### Table of mean nearest-neighbour distance, bulk modulus and density of states near the Fermi level for crystals of space group Pm-3m

For 7 crystals of space group Pm-3m I have put together the mean nearest-neighbour distance, bulk modulus and density of states near the Fermi level below. None of these numbers are measured. They come from AM05 calculations run in VASP.

| crystal | mean nearest-neighbour distance (Å) | bulk modulus (GPa) | DOS within 0.2 eV of the Fermi level (states/eV per atom) |
|---|---|---|---|
| La3ZrO | 2.712 | 67.1 | 1.01 |
| La3SnO | 2.703 | 75.9 | 0.95 |
| Bi | 3.228 | 51.3 | 0.55 |
| TaV3C4 | 2.110 | 328.9 | 0.54 |
| S | 2.536 | 93.3 | 0.44 |
| LaB6 | 1.846 | 180.0 | 0.13 |
| YB6 | 1.817 | 177.0 | 0.12 |

La3ZrO has the highest density of states near the Fermi level in the table, at 1.01 states/eV per atom. The lowest density of states near the Fermi level belongs to YB6, at 0.12 states/eV per atom. As a rough guide, the crystals whose mean nearest-neighbour distance is larger are mostly also the ones whose density of states near the Fermi level is higher. An example that does not fit is Bi, whose mean nearest-neighbour distance of 3.228 Å is larger than the 2.712 Å of La3ZrO, while its density of states near the Fermi level, at 0.55 states/eV per atom, is lower than the 1.01 states/eV per atom of La3ZrO.